### Computed band gaps for crystals of space group P2_1/c

Calculations with r2SCAN in the unnamed plane-wave code supply the band gaps of 12 crystals of space group P2_1/c, which the following table sets side by side. One column, the mean atomic mass, stands apart: the formula determines it, not the calculations.

\begin{tabular}{lrr}
\hline
crystal & band gap (eV) & mean atomic mass (u) \\
\hline
LaAs2 & 0.3 & 96.25 \\
Se & 1.6 & 78.97 \\
SnO2 & 1.8 & 50.24 \\
WO3 & 2.1 & 57.96 \\
TiO2 & 2.7 & 26.62 \\
SnBr4 & 3.1 & 87.67 \\
Ca3WO6 & 3.6 & 40.01 \\
LiNbO3 & 3.8 & 29.57 \\
ZrO2 & 4.2 & 41.07 \\
HfO2 & 4.6 & 70.16 \\
KH3O2 & 5.2 & 12.35 \\
H5ClO2 & 5.9 & 9.06 \\
\hline
\end{tabular}

No crystal here has a band gap above that of H5ClO2, 5.9 eV, and none falls below that of LaAs2, 0.3 eV. Sort the crystals by mean atomic mass, and their band gaps mostly run the other way. The trend does not hold for HfO2 and TiO2. The mean atomic mass of HfO2 (70.16 u) exceeds that of TiO2 (26.62 u), while the band gap of HfO2 (4.6 eV) is larger than the 2.7 eV of TiO2. Compare SnBr4 with SnO2 and the rule fails again. The mean atomic mass is higher for SnBr4, 87.67 u rather than 50.24 u. The band gap, however, is larger for SnBr4: 3.1 eV, where SnO2 has 1.8 eV. On average, the band gap comes to 3.8 eV for the 9 crystals that contain oxygen and to 1.7 eV for the rest.